We start with 9 crystals of space group R-3m that contain magnesium. Their volume per atom, density and formation energy were calculated with r2SCAN in the unnamed code, and the table shows the results. The mean atomic mass in the table is not a calculated result. It follows directly from the chemical formula.

| crystal | volume per atom (Å³) | mean atomic mass (u) | density (g/cm³) | formation energy (eV/atom) |
|---|---|---|---|---|
| Mg4CdTe4Se | 25.545 | 79.9 | 5.19 | -0.93 |
| La2Mg17 | 24.753 | 36.4 | 2.44 | -0.09 |
| Mg2InN | 16.944 | 44.4 | 4.35 | -0.56 |
| Mg2Ni3P | 12.604 | 42.6 | 5.61 | -0.48 |
| MgGa3Ni4 | 12.259 | 58.5 | 7.93 | -0.35 |
| MgCdO2 | 11.175 | 42.2 | 6.27 | -2.06 |
| Mg4Zn3O7 | 9.479 | 29.0 | 5.07 | -2.35 |
| Mg3ZnO4 | 9.402 | 25.3 | 4.47 | -2.61 |
| Mg4Cu3O7 | 9.259 | 28.6 | 5.12 | -1.91 |

The formation energy ranges from -2.61 eV/atom for Mg3ZnO4 up to -0.09 eV/atom for La2Mg17. As a rule, though not without exceptions, the crystals whose formation energy is higher also have a larger volume per atom. Not every pair follows this pattern. Compare MgGa3Ni4 and Mg4CdTe4Se: MgGa3Ni4 has the higher formation energy, -0.35 eV/atom to -0.93 eV/atom, and still its volume per atom, 12.259 Å³, is smaller than the 25.545 Å³ of Mg4CdTe4Se. It helps to split the table in two. Of the crystals, 4 contain oxygen, and their mean formation energy is -2.23 eV/atom, whereas the other crystals have a mean of -0.48 eV/atom.